## Log entry: surface energy, work function and density of states near the Fermi level of films with (100) faces

The table below lists surface energy, work function and density of states near the Fermi level for 12 films with (100) faces, all calculated with LDA in VASP 6.6.1.

| crystal | crystal structure | film | surface energy (J/m²) | work function (eV) | DOS within 0.2 eV of the Fermi level (states/eV per atom) |
|---|---|---|---|---|---|
| Cr3Fe2(100) | C2/m | 11.4 Å | 3.58 | 4.6 | 1.39 |
| CoRh(100) | Pmmn | 7.8 Å | 3.07 | 4.9 | 1.81 |
| NiRu(100) | C2/m | 16.7 Å | 2.83 | 5.3 | 1.23 |
| Ni3Mo(100) | Pmmn | 6.2 Å | 2.75 | 5.3 | 0.97 |
| TiSi(100) | Pnma | 9.6 Å | 2.73 | 3.2 | 0.56 |
| Sc3CoC4(100) | Immm | 6.8 Å | 2.52 | 3.7 | 0.72 |
| Ni5Pd2(100) | C2/m | 4.2 Å | 2.47 | 5.2 | 1.88 |
| TiAg(100) | P4/nmm | 4.3 Å | 2.00 | 4.2 | 1.35 |
| Au(100) | I4/mmm | 11.9 Å | 1.51 | 5.3 | 0.31 |
| PdPtSi2(100) | Pmn2_1 | 3.5 Å | 1.51 | 5.0 | 0.65 |
| YVAs4(100) | Pmn2_1 | 7.1 Å | 1.04 | 4.4 | 0.57 |
| NaAlSi(100) | P4/nmm | 6.1 Å | 0.81 | 4.0 | 0.29 |

There is a general tendency for a higher surface energy to come with a higher density of states near the Fermi level. Compare NiRu(100) with Ni5Pd2(100): surface energy is 2.83 J/m² and 2.47 J/m², density of states near the Fermi level is 1.23 states/eV per atom and 1.88 states/eV per atom. So NiRu(100) has the higher surface energy but the lower density of states near the Fermi level.

Likewise for TiSi(100) and TiAg(100): with 2.73 J/m² against 2.00 J/m², TiSi(100) has the higher surface energy, yet TiSi(100) is the one whose density of states near the Fermi level is lower (0.56 states/eV per atom vs. 1.35 states/eV per atom). Cr3Fe2(100) comes out with the highest surface energy, 3.58 J/m². The lowest surface energy belongs to NaAlSi(100), at 0.81 J/m².